### Change in volume per atom and distance to the site's neighbours for a set of point defects in crystals that contain titanium

The table below lists the change in volume per atom and distance to the site's neighbours of 11 point defects in crystals that contain titanium, calculated with PET-MAD-S 1.6 in UPET 0.3.1.

| crystal | crystal structure | defect | change in volume (%) | mean distance to neighbours (Å) |
|---|---|---|---|---|
| HfTiSe4 | Pc | N-doped, cell of 24 atoms | -1.01 | 2.008 |
| HfTi2N3 | P-3m1 | Sn-doped, cell of 24 atoms | 1.18 | 2.206 |
| TiTaWN3 | P3m1 | O-doped, cell of 24 atoms | -0.04 | 2.230 |
| Zr3HfTiN5 | R3m | 20% C | 1.36 | 2.282 |
| ZrTiRuN3 | P3m1 | 8.33% S | 4.66 | 2.397 |
| TiNiSi2 | Pmmm | Zn-doped, cell of 32 atoms | 0.34 | 2.627 |
| TiRuSi | Pnma | 12.5% Al | 0.90 | 2.638 |
| TiTaAl2 | Cmmm | Mo-doped, cell of 36 atoms | -0.56 | 2.827 |
| HfTi3Si8 | Amm2 | 6.25% In | 2.56 | 2.867 |
| Ba2ZrTiO6 | Fm-3m | Rb-doped, cell of 40 atoms | -0.07 | 2.944 |
| LiTi2Ag | P4mm | 25% Hf | 3.31 | 3.003 |

No clear connection between the change in volume per atom and the distance to the site's neighbours can be seen among these crystals. The change in volume per atom is largest for ZrTiRuN3 with 8.33% S and smallest for N-doped HfTiSe4, with values of 4.66 % and -1.01 %.